# Calculated Young's modulus and Grüneisen parameter of crystals of space group Pm-3m

This table reports calculated Young's modulus and Grüneisen parameter for 13 crystals of space group Pm-3m. The calculations were made with PBEsol in VASP 6.6.1. The mean atomic mass follows directly from the formula and does not depend on the calculations.

| crystal | mean atomic mass (u) | Young's modulus (GPa) | Grüneisen parameter at 300 K |
|---|---|---|---|
| SrB6 | 21.8 | 269 | 1.0 |
| LuTi3H8 | 27.2 | 109 | 1.0 |
| Sc3InN | 52.7 | 212 | 1.4 |
| Mg8Ge3Sn | 44.3 | 91 | 1.4 |
| Mg8SiSn3 | 48.2 | 72 | 1.4 |
| Sc4AsP3 | 43.5 | 158 | 1.5 |
| Cs3RbI4 | 124.0 | 12 | 1.6 |
| La4Sb3P | 119.0 | 86 | 1.7 |
| CaMg3O4 | 22.1 | 255 | 1.9 |
| Ca3PbF8 | 40.0 | 93 | 1.9 |
| Ti3GaN4 | 33.7 | 356 | 1.9 |
| Sn3PbTe4 | 134.2 | 74 | 2.2 |
| Cd3PbF8 | 58.0 | 73 | 2.2 |

Among these crystals, the Young's modulus reaches its maximum of 356 GPa for Ti3GaN4 and its minimum of 12 GPa for Cs3RbI4. Crystals with a higher mean atomic mass mostly have a lower Young's modulus. Compared with Ca3PbF8, Sc3InN has a higher mean atomic mass, 52.7 u against 40.0 u. Its Young's modulus, however, is higher: 212 GPa for Sc3InN and 93 GPa for Ca3PbF8.